For 13 crystals that contain arsenic, I calculated minimum direct gaps with rSCAN in VASP, and the table collects them. Mean atomic mass in the table comes from the formula, not from the calculations.

| crystal | structure | mean atomic mass (u) | minimum direct gap (eV) |
|---|---|---|---|
| B2AsP | R3m | 31.9 | 2.94 |
| Ga5Sb4As | I-4m2 | 91.1 | 0.27 |
| Al4Bi2SbAs | P-42m | 90.3 | 0.66 |
| KSr2AsI2 | P-6m2 | 90.5 | 1.35 |
| Al4As3P | Amm2 | 45.5 | 1.74 |
| BAs | wurtzite | 42.9 | 2.44 |
| Al3Sb2As | I-4m2 | 66.6 | 1.28 |
| AlGa2As3 | I-4m2 | 65.2 | 1.32 |
| AlIn2Sb2As | I-4m2 | 95.8 | 0.41 |
| BaCaMg4As4 | P2/m | 57.4 | 1.52 |
| Ga5AsP4 | I-4m2 | 54.7 | 1.74 |
| In4As3P | Amm2 | 89.4 | 0.24 |
| B2SbAs | R3m | 54.6 | 1.27 |

For In4As3P the minimum direct gap is 0.24 eV, the smallest in the set, whereas B2AsP reaches 2.94 eV, the largest. Crystals with a higher mean atomic mass mostly have a smaller minimum direct gap, though not in every case. Against the tendency, KSr2AsI2 and B2SbAs stand the other way round in minimum direct gap: KSr2AsI2 has the higher mean atomic mass (90.5 u vs. 54.6 u), but a minimum direct gap of 1.35 eV, which is larger than 1.27 eV.